## Crystals of space group P3m1 compared by density and mean nearest-neighbour distance

This table brings together 9 crystals of space group P3m1 and their density and mean nearest-neighbour distance. The numbers come from MACE-MPA-0+D3(BJ) calculations run in MACE 0.3.16. The mean atomic mass is fixed by the formula, so it is not a calculated result like the rest.

```
crystal     mean atomic mass (u)  density (g/cm³)  mean nearest-neighbour distance (Å)
K3BrCl2                       45            2.270                                 3.18
ZrSiGe2O8                     33            2.408                                 1.71
K2NaNb3S9                     45            3.223                                 2.48
Al5InN6                       28            4.124                                 1.90
YScO3                         36            4.880                                 2.16
MgZn2Te3                      90            4.924                                 2.68
GaIn3TeSe3                    97            5.397                                 2.65
Mo2TeS3                       69            5.990                                 2.47
Mo4Se5S3                      73            6.268                                 2.47
```

No crystal here goes above the mean nearest-neighbour distance of K3BrCl2, which is 3.18 Å, or below that of ZrSiGe2O8, which is 1.71 Å. If you sort the crystals by mean nearest-neighbour distance, the mean atomic mass generally climbs along with it, if not at every single step. Not all crystals follow this pattern. The mean nearest-neighbour distance is larger for K3BrCl2 (3.18 Å) than for Mo4Se5S3 (2.47 Å), whereas the mean atomic mass of K3BrCl2 (45 u) is lower than that of Mo4Se5S3 (73 u). K2NaNb3S9 and Mo4Se5S3 have nearly the same mean nearest-neighbour distance (2.48 Å and 2.47 Å), but their mean atomic mass differs clearly (45 u against 73 u).

These results do not show whether each crystal can be made. Some of them exist only on paper so far.